Computed minimum direct gaps for crystals of space group Pmc2_1

For 7 crystals of space group Pmc2_1, the minimum direct gaps were computed with PBE in Quantum ESPRESSO, and the results appear in the table. The average atomic mass came from the formula alone, not from the calculations.

```
crystal  minimum direct gap (eV)  mean atomic mass (u)
MgZnTe2                    1.547                  86.2
TaGaO4                     2.984                  52.4
NbGaO4                     2.613                  37.8
ScGaN2                     2.564                  35.7
ZrTiO4                     2.974                  33.8
VGaO4                      1.449                  30.8
CaF2                       6.675                  26.0
```

At one end of the range was CaF2, with a minimum direct gap of 6.675 eV. At the other was VGaO4, with 1.449 eV. Across these crystals, the mean atomic mass and the minimum direct gap appeared to vary independently. Along the series VGaO4 1.449 eV, NbGaO4 2.613 eV, TaGaO4 2.984 eV, in which one element moved down a group of the periodic table, the minimum direct gap rose at every step.